# Computed mean nearest-neighbour distance, formation energy and density of crystals of space group Pm that contain nitrogen

This table covers 9 crystals of space group Pm that contain nitrogen. The columns give mean nearest-neighbour distance, formation energy and density, calculated with PET-OMat-S using UPET 0.3.1. The mean atomic mass is not a result of the calculations. It follows from the formula.

```
crystal,mean nearest-neighbour distance (Å),mean atomic mass (u),formation energy (eV/atom),density (g/cm³)
In2AsN,2.3398,80,0.0839,6.0
Ga2AsN,2.1336,57,-0.1260,5.5
Hf3Si2GeN8,1.8507,55,-1.0809,6.6
Al2AsN,2.0806,36,-0.5966,3.7
Al4Ga3BN8,1.8259,27,-0.9504,4.4
YAlB2N4,1.6259,24,-0.9586,3.8
Si5GeN8,1.7492,23,-0.9741,3.5
Sc2AlBN4,1.8100,23,-1.2254,3.8
ScAl3N4,1.9162,23,-1.4624,3.3
```

On the whole, the mean atomic mass follows the density upward. One exception involves YAlB2N4 and Al2AsN. Of the two, YAlB2N4 has the higher density, 3.8 g/cm³ to 3.7 g/cm³. Its mean atomic mass, at 24 u, is lower than the 36 u of Al2AsN. Density equals mean atomic mass divided by volume per atom. For Al2AsN the volume per atom is 16.20 Å³. For YAlB2N4 it is 10.60 Å³. This difference makes Al2AsN less dense than YAlB2N4, even with its heavier atoms. The density increases steadily along Al2AsN 3.7 g/cm³, Ga2AsN 5.5 g/cm³, In2AsN 6.0 g/cm³. Only one element changes, going down its group. For the 5 crystals that contain aluminium, the mean density is 3.8 g/cm³. For the rest it is 5.4 g/cm³. For the density, ScAl3N4 marks the low end of the table and Hf3Si2GeN8 the high end. These results do not tell us whether every crystal here can be made. Some of them exist only on paper.